Data on elastic constant C44 and maximum zone-centre phonon frequency without LO shift for crystals that contain indium

This table gives the elastic constant C44 and maximum zone-centre phonon frequency without LO shift of 16 crystals that contain indium. Every value was computed with r2SCAN using the unnamed plane-wave code.

| crystal | structure | C44 (GPa) | max. phonon at Γ, no LO shift (cm⁻¹) |
|---|---|---|---|
| BaInBO3F2 | P-62c | 34 | 1279.50 |
| YSc3InN5 | I4mm | 145 | 659.91 |
| GaInO3 | R3c | 71 | 656.91 |
| InAlN2 | P4/mmm | 191 | 654.82 |
| Ti2InB | P6_3/mmc | 70 | 602.40 |
| Y2ScInN4 | I-4m2 | 105 | 483.74 |
| InP | zinc blende | 46 | 295.90 |
| InN | rock salt | 135 | 283.24 |
| MgGaInTe4 | I-4 | 21 | 249.83 |
| In2CuAu | P-3m1 | 35 | 201.01 |
| AgInTe2 | I-42d | 20 | 163.91 |
| InAg3 | Cu3Au type | 41 | 147.25 |
| LaIn3 | Cu3Au type | 32 | 141.50 |
| In2Pt | antifluorite | 33 | 136.52 |
| In2Cd | antifluorite | 7 | 117.35 |
| InSe | rock salt | 16 | 91.92 |

- At 191 GPa, the elastic constant C44 of InAlN2 is the highest listed. In2Cd sits at the other end with 7 GPa.
- As a rule, though not always, the entries with a higher elastic constant C44 also show a higher maximum zone-centre phonon frequency without LO shift.
- InN and BaInBO3F2 run against this tendency: InN has the higher elastic constant C44 of the two (135 GPa against 34 GPa), yet its maximum zone-centre phonon frequency without LO shift is lower (283.24 cm⁻¹ against 1279.50 cm⁻¹).
- The 4 crystals that contain nitrogen have a mean elastic constant C44 of 144 GPa, the others one of 36 GPa.